For 10 sheets that contain tellurium, the density of states near the Fermi level, mean nearest-neighbour distance, work function and layer spacing were calculated with PBE+D3(BJ), using the unnamed plane-wave code, and the results are collected in the table.

<table>
<tr><th>crystal</th><th>form</th><th>DOS within 0.2 eV of the Fermi level (states/eV per atom)</th><th>mean nearest-neighbour distance (Å)</th><th>work function (eV)</th><th>layer spacing (Å)</th></tr>
<tr><td>MoTe2</td><td>3 layers</td><td>0.318</td><td>2.7310</td><td>4.445</td><td>6.6624</td></tr>
<tr><td>ZrTi2SnTe8</td><td>3 layers</td><td>0.456</td><td>2.7922</td><td>4.974</td><td>6.4630</td></tr>
<tr><td>WTe2</td><td>3 layers</td><td>0.202</td><td>2.7469</td><td>4.342</td><td>6.8509</td></tr>
<tr><td>WMoTe4</td><td>3 layers</td><td>0.246</td><td>2.7405</td><td>4.371</td><td>6.7816</td></tr>
<tr><td>In2Te3</td><td>turned 180°, Te over Te</td><td>0.432</td><td>2.9303</td><td>5.311</td><td>10.9099</td></tr>
<tr><td>ZrTe2</td><td>2 layers</td><td>0.321</td><td>2.8909</td><td>4.883</td><td>6.5956</td></tr>
<tr><td>NbWTe4</td><td>2 layers</td><td>0.544</td><td>2.7330</td><td>4.910</td><td>6.7322</td></tr>
<tr><td>MoTeSe</td><td>5 layers</td><td>0.354</td><td>2.6034</td><td>4.648</td><td>6.5433</td></tr>
<tr><td>TaGaTe4</td><td>3 layers</td><td>0.482</td><td>2.7460</td><td>4.884</td><td>6.3657</td></tr>
<tr><td>TiTe2</td><td>5 layers</td><td>0.484</td><td>2.7497</td><td>4.819</td><td>6.4044</td></tr>
</table>

The work function and the density of states near the Fermi level move mostly in the same direction: a larger work function usually goes with a higher density of states near the Fermi level. The tendency does not hold for In2Te3 compared with TiTe2. With 5.311 eV its work function is larger than the 4.819 eV of TiTe2, while its density of states near the Fermi level of 0.432 states/eV per atom is lower than 0.484 states/eV per atom.